### Computed ionisation energy, minimum direct gap and electron affinity of selected films with (001) faces

This section collects ionisation energy, minimum direct gap and electron affinity for 6 films with (001) faces. All values are my own WC results from GPAW 26.7.0.

| crystal | crystal structure | film | ionisation energy (eV) | minimum direct gap (eV) | electron affinity (eV) |
|---|---|---|---|---|---|
| PbSe(001) | rock salt | 15.4 Å | 4.415 | 0.5 | 3.9 |
| PbTe(001) | rock salt | 9.7 Å | 4.516 | 0.7 | 3.8 |
| Li3AgHN(001) | – | 10 Å, Ag at the surface | 4.789 | 1.1 | 3.7 |
| Li4HN(001) | – | 10 Å, Li at the surface | 2.357 | 1.2 | 1.4 |
| GaN(001) | rock salt | 8.5 Å | 4.796 | 1.7 | 4.5 |
| SiN2(001) | Pa-3 | 4.4 Å | 5.721 | 2.9 | 2.8 |

Where the minimum direct gap is larger, the ionisation energy tends to be higher too. Li4HN(001) and PbTe(001) go against this: Li4HN(001) has the larger minimum direct gap of the two (1.2 eV against 0.7 eV), yet its ionisation energy is lower (2.357 eV against 4.516 eV). The minimum direct gap is largest for SiN2(001) and smallest for PbSe(001).